For 11 crystals that contain palladium, the formation energies were calculated with PBEsol using SIESTA 5.4.2, and the results are collected in the table below. The mean atomic mass column is taken from the formula rather than from the calculations.

```
crystal        structure  mean atomic mass (u)  formation energy (eV/atom)
AgAu2PdPt2          Amm2                166.40                        0.01
Li2Pd7Pt7             C2                132.77                       -0.22
CuAuPd2Sn2         P-3m1                118.46                       -0.26
HfPdSi              Pnma                104.33                       -1.03
CoPd                Cmmm                 82.68                        0.07
NiPd6PtSi4Ge4         Cm                 80.95                       -0.50
MnPdGe             P-62m                 78.00                       -0.30
NiPd3SiGe3            Pm                 77.99                       -0.45
K2PdBr4           P4/mmm                 72.03                       -1.42
MgPd           CsCl type                 65.36                       -0.71
ZrPdSi2           Pmn2_1                 63.45                       -0.74
```

CoPd tops the table for formation energy with 0.07 eV/atom, while K2PdBr4 comes last with -1.42 eV/atom. There is a broad tendency for a higher mean atomic mass to go with a higher formation energy.

The tendency does not hold for HfPdSi and NiPd3SiGe3. The mean atomic mass is 104.33 u for HfPdSi and 77.99 u for NiPd3SiGe3, while the formation energy is -1.03 eV/atom and -0.45 eV/atom respectively, so the formation energy of HfPdSi is lower. Another such case is Li2Pd7Pt7. Its mean atomic mass is higher than that of CoPd (132.77 u and 82.68 u respectively), yet its formation energy is lower (-0.22 eV/atom as opposed to 0.07 eV/atom).